**Maximum shift of a host atom, defect formation energy, maximum gap near the Fermi level and outward shift of the neighbours computed for a set of nitrogen vacancies in crystals that contain nitrogen**

We ran r2SCAN calculations in the unnamed plane-wave code on 14 nitrogen vacancies in crystals that contain nitrogen and collected their maximum shift of a host atom, defect formation energy, maximum gap near the Fermi level and outward shift of the neighbours in the table below.

| crystal | crystal structure | defect | max. shift of a host atom (Å) | defect formation energy (eV) | max. gap near the Fermi level (eV) | mean outward shift of neighbours (Å) |
|---|---|---|---|---|---|---|
| ScAlIn3N5 | R3m | N vacancy (site 2 of 5), cell of 29 atoms | 0.128 | 2.01 | 1.1 | -0.1 |
| Si5GeN8 | Pm | N vacancy (site 2 of 8), cell of 27 atoms | 0.427 | 4.74 | 1.2 | -0.1 |
| ScAl2GaN4 | Pm | N vacancy (next to 1 Al, 2 Ga and 1 Sc), cell of 31 atoms | 0.148 | 3.74 | 1.4 | -0.1 |
| SiGe5N8 | I-4 | N vacancy (next to 2 Ge and 1 Si), cell of 27 atoms | 0.208 | 3.66 | 0.9 | 0.0 |
| Li2PNO2 | Cmc2_1 | N vacancy, cell of 47 atoms | 0.114 | 4.33 | 1.8 | 0.0 |
| AlN | wurtzite | N vacancy, cell of 47 atoms | 0.088 | 6.64 | 2.9 | 0.0 |
| YScAlGaN4 | Pm | N vacancy (next to 2 Ga, 1 Sc and 1 Y), cell of 31 atoms | 0.120 | 3.16 | 0.7 | 0.0 |
| ScInN2 | P4/mmm | N vacancy (next to 4 In and 2 Sc), cell of 31 atoms | 0.133 | 2.40 | 0.8 | 0.0 |
| Y3Al2GaIn2N8 | Cm | N vacancy (next to 2 Al, 1 Ga and 3 Y), cell of 31 atoms | 0.269 | 3.80 | 0.8 | 0.0 |
| Sc3AlN4 | Cmmm | N vacancy (next to 1 Al and 5 Sc), cell of 31 atoms | 0.137 | 4.05 | 0.3 | 0.1 |
| ScAl3N4 | Pm-3m | N vacancy (next to 6 Al), cell of 31 atoms | 0.067 | 6.16 | 2.6 | 0.1 |
| Th2SeN2 | I4/mmm | N vacancy, cell of 24 atoms | 0.091 | 4.50 | 1.5 | 0.1 |
| Sc4InN5 | R-3m | N vacancy (site 3 of 3), cell of 29 atoms | 0.096 | 4.15 | 0.9 | 0.1 |
| AlGaB4N6 | Cm | N vacancy (site 4 of 6), cell of 35 atoms | 0.573 | 4.84 | 1.5 | 0.2 |

On the whole, the defect formation energy goes up as the maximum gap near the Fermi level goes up. Expect some exceptions. An exception to watch for is the N vacancy in ScAlIn3N5. Its maximum gap near the Fermi level of 1.1 eV is above the 0.3 eV of the N vacancy in Sc3AlN4, and still its defect formation energy (2.01 eV) is lower than that of the N vacancy in Sc3AlN4 (4.05 eV). The maximum gap near the Fermi level ranges from 0.3 eV for the N vacancy in Sc3AlN4 up to 2.9 eV for the N vacancy in AlN. Keep in mind that the defects are neutral and that their energies assume atoms are exchanged with the pure elements.